### Minimum direct gaps across a set of crystals that contain tellurium

The table lists 8 crystals that contain tellurium together with their minimum direct gaps, as calculated with WC in SIESTA. For the geometry, we relied on structures relaxed earlier with PBEsol. We did not calculate the mean atomic mass. It is simply worked out from the formula.

| crystal | minimum direct gap (eV) | mean atomic mass (u) |
|---|---|---|
| LuTlTe2 (I4/mcm) | 0.89 | 159 |
| Pb2TeS (C2/m) | 0.53 | 144 |
| Ge2Bi2Te4Se (Cm) | 0.33 | 128 |
| BiSbTe2Se2 (Cm) | 0.40 | 124 |
| ZnCd2Te2Se (P3m1) | 0.47 | 104 |
| MgCdTe2 (P3m1) | 1.43 | 98 |
| AlAuTeS (I2_12_12_1) | 0.37 | 96 |
| CaTe (rock salt) | 2.75 | 84 |

Of the crystals in the table, CaTe has the largest minimum direct gap, at 2.75 eV, and Ge2Bi2Te4Se the smallest, at 0.33 eV. Across these crystals, the minimum direct gap does not follow the mean atomic mass in any obvious direction. The mean minimum direct gap is 0.40 eV among the 3 crystals that contain selenium and 1.19 eV among those that don't.